Volume per atom and density of states near the Fermi level in crystals that contain silicon

I ran PBEsol calculations in GPAW for 7 crystals that contain silicon, and the table collects the resulting volume per atom and density of states near the Fermi level. I include the mean atomic mass for reference. It depends only on the formula.

<table>
<tr><th>crystal</th><th>structure</th><th>volume per atom (Å³)</th><th>DOS within 0.2 eV of the Fermi level (states/eV per atom)</th><th>mean atomic mass (u)</th></tr>
<tr><td>MnNi2Si</td><td>Heusler</td><td>11.149</td><td>0.69</td><td>50.1</td></tr>
<tr><td>Y3Si2Cl</td><td>P-3m1</td><td>23.476</td><td>0.34</td><td>59.7</td></tr>
<tr><td>ZrTi2TaSi4</td><td>Cmmm</td><td>15.412</td><td>0.58</td><td>60.0</td></tr>
<tr><td>ZrV2IrSi4</td><td>Pm</td><td>14.258</td><td>0.58</td><td>62.2</td></tr>
<tr><td>Nb2NiIrSi2</td><td>R-3m</td><td>16.295</td><td>0.43</td><td>82.1</td></tr>
<tr><td>PdPtIrSi3</td><td>P4mm</td><td>13.774</td><td>0.58</td><td>96.3</td></tr>
<tr><td>SiSn3Pb2</td><td>Cm</td><td>33.672</td><td>0.14</td><td>133.1</td></tr>
</table>

Crystals with a higher density of states near the Fermi level mostly turn out to have a smaller volume per atom. The highest density of states near the Fermi level in the table belongs to MnNi2Si, at 0.69 states/eV per atom, and the lowest to SiSn3Pb2, at 0.14 states/eV per atom.